Here we have 17 point defects in crystals that contain sulfur. For each one the table gives the maximum gap near the Fermi level and distance to the site's neighbours. These are calculated values, from GFN1-xTB runs in tblite 0.8.0.

```
crystal    crystal structure                                                                defect  max. gap near the Fermi level (eV)  mean distance to neighbours (Å)
MoSeS                    R3m                                                              14.3% Sb                                 1.1                             2.85
TiSeS                      –                                     Sb-doped, sheet, cell of 36 atoms                                 0.5                             2.83
WMoSe3S                 P3m1                                            Sb-doped, cell of 24 atoms                                 0.5                             2.78
W3Se2S4                    –                                                       12.5% Sb, sheet                                 1.7                             2.71
WS2                 P6_3/mmc                                            Te-doped, cell of 24 atoms                                 1.6                             2.71
Pt3Se4S2                   –                                     Te-doped, sheet, cell of 27 atoms                                 1.0                             2.65
PtSeS                      –                                     Cl-doped, sheet, cell of 36 atoms                                 0.9                             2.64
W3MoSe4S4              P-6m2                                            As-doped, cell of 36 atoms                                 1.1                             2.61
MoS2                P6_3/mmc  As-doped, +3.6% biaxial strain in the (0001) plane, cell of 24 atoms                                 0.7                             2.60
W2SeS3                Pmn2_1                                            As-doped, cell of 24 atoms                                 0.9                             2.55
WMoSe2S2               P-6m2                                            As-doped, cell of 24 atoms                                 0.3                             2.55
TiS2                I4_1/amd                                            Sb-doped, cell of 24 atoms                                 0.3                             2.53
W2Se3S                    Cm                                                              8.33% Nb                                 1.1                             2.50
Mo2SeS3                   Cm                                                              12.5% Ta                                 1.0                             2.48
W4SeS7                    Cm                                                               7.14% P                                 0.9                             2.46
WMoS4                    R3m                                            Ta-doped, cell of 24 atoms                                 1.4                             2.44
WSeS                   P-6m2                                            Cr-doped, cell of 36 atoms                                 0.2                             2.41
```

Which crystal has the largest distance to the site's neighbours? It is MoSeS with 14.3% Sb, at 2.85 Å. The smallest belongs to Cr-doped WSeS, at 2.41 Å. Now compare maximum gap near the Fermi level and distance to the site's neighbours. In this table there is no clear relation between them.